### Calculated transverse speed of sound, longitudinal speed of sound, shear modulus and maximum zone-centre phonon frequency without LO shift for crystals that contain zinc

Calculated quantities: transverse speed of sound, longitudinal speed of sound, shear modulus and maximum zone-centre phonon frequency without LO shift. Set: 12 crystals that contain zinc. Method: Stillinger-Weber. Program: LAMMPS.

```
crystal,transverse speed of sound (km/s),longitudinal speed of sound (km/s),shear modulus (GPa),"max. phonon at Γ, no LO shift (cm⁻¹)"
Zn3TeSeS (Imm2),2.6,5.12,34.4,426.40
Zn4TeSeS2 (Cm),2.7,5.25,34.7,438.79
ZnCdHgTe3 (P3m1),1.7,3.27,18.2,263.57
Zn5TeS4 (I-4m2),2.4,5.26,26.6,456.93
Zn2CdTe2Se (I-4m2),2.0,3.93,23.8,301.72
ZnHg5SeS5 (P2),1.7,3.60,22.2,406.43
Zn4CdTeSe4 (R3m),2.3,4.41,28.9,325.90
Zn3Te2Se (Imm2),2.3,4.38,28.3,311.06
Zn5Hg3S8 (Pm),2.2,4.70,28.5,459.81
Zn3CdTe3S (Pmm2),2.2,4.27,25.7,407.31
Zn4CdSe3S2 (R3m),2.6,4.83,33.7,434.21
ZnHgSe2 (Cm),1.8,3.57,22.4,313.18
```

On the whole, transverse speed of sound follows longitudinal speed of sound. Entries with a higher longitudinal speed of sound mostly show a higher transverse speed of sound. Compare Zn5Hg3S8 (longitudinal speed of sound 4.70 km/s, transverse speed of sound 2.2 km/s) with Zn3Te2Se (longitudinal speed of sound 4.38 km/s, transverse speed of sound 2.3 km/s). Here the crystal with the higher longitudinal speed of sound has the lower transverse speed of sound.